Using the unnamed code with PBEsol, the outward shift of the neighbours, maximum shift of a host atom and density of states near the Fermi level were calculated for 16 vanadium vacancies. The table below shows what came out.

| crystal | crystal structure | defect | mean outward shift of neighbours (Å) | max. shift of a host atom (Å) | DOS within 0.4 eV of the Fermi level (states/eV per atom) |
|---|---|---|---|---|---|
| V3Mo5 | Im-3m | V vacancy, cell of 31 atoms | −0.044 | 0.0 | 0.762 |
| V2C | CdI2 type | V vacancy, +2.25% biaxial strain in the (0001) plane, cell of 26 atoms | 0.050 | 0.1 | 0.744 |
| V4W3 | I4/mmm | V vacancy (site 2 of 2), cell of 34 atoms | −0.064 | 0.1 | 1.025 |
| NbVC2 | R-3m | V vacancy, cell of 27 atoms | 0.044 | 0.1 | 0.389 |
| V15Ru | Pm-3m | V vacancy (site 3 of 4), cell of 31 atoms | −0.119 | 0.1 | 1.366 |
| VNiPt | Pmmm | V vacancy (next to 2 Ni, 8 Pt and 2 V), cell of 35 atoms | −0.033 | 0.1 | 0.901 |
| TiVSi2Ge2 | F222 | V vacancy, cell of 35 atoms | −0.037 | 0.1 | 0.407 |
| NbVN2 | P-6 | V vacancy (site 3 of 3), cell of 35 atoms | 0.114 | 0.1 | 0.315 |
| V2O3 | R-3c | V vacancy, cell of 39 atoms | 0.104 | 0.1 | 0.563 |
| VCoNiSi3 | R3m | V vacancy (4-fold site), cell of 35 atoms | 0.079 | 0.1 | 0.340 |
| VNi2 | Immm | V vacancy, cell of 26 atoms | −0.038 | 0.2 | 0.980 |
| VClO | – | V vacancy, sheet, cell of 23 atoms | 0.169 | 0.2 | 0.682 |
| V6O7F5 | Amm2 | V vacancy (next to 1 F and 5 O), cell of 35 atoms | 0.195 | 0.3 | 0.461 |
| VO2 | P4_2/mnm | V vacancy, cell of 23 atoms | 0.117 | 0.3 | 0.325 |
| NbVO4 | Imm2 | V vacancy, cell of 23 atoms | 0.216 | 0.3 | 0.309 |
| HfVN2 | P-6m2 | V vacancy, cell of 31 atoms | 0.229 | 0.4 | 0.564 |

Of all the crystals in the table, the V vacancy in HfVN2 has the largest outward shift of the neighbours, at 0.229 Å, and the V vacancy in V15Ru has the smallest outward shift of the neighbours, at −0.119 Å. The maximum shift of a host atom and the outward shift of the neighbours tend to go together here. In most cases, a crystal whose maximum shift of a host atom is larger also has an outward shift of the neighbours that is larger, although there can be exceptions. We can see an exception when we compare the V vacancy in VNi2 with the V vacancy in NbVN2. The V vacancy in VNi2 has the larger maximum shift of a host atom (0.2 Å against 0.1 Å), and yet its outward shift of the neighbours of −0.038 Å is smaller than the 0.114 Å of the V vacancy in NbVN2. Taking the mean outward shift of the neighbours over the 5 crystals that contain oxygen gives 0.160 Å. For the remaining crystals, the mean is 0.016 Å.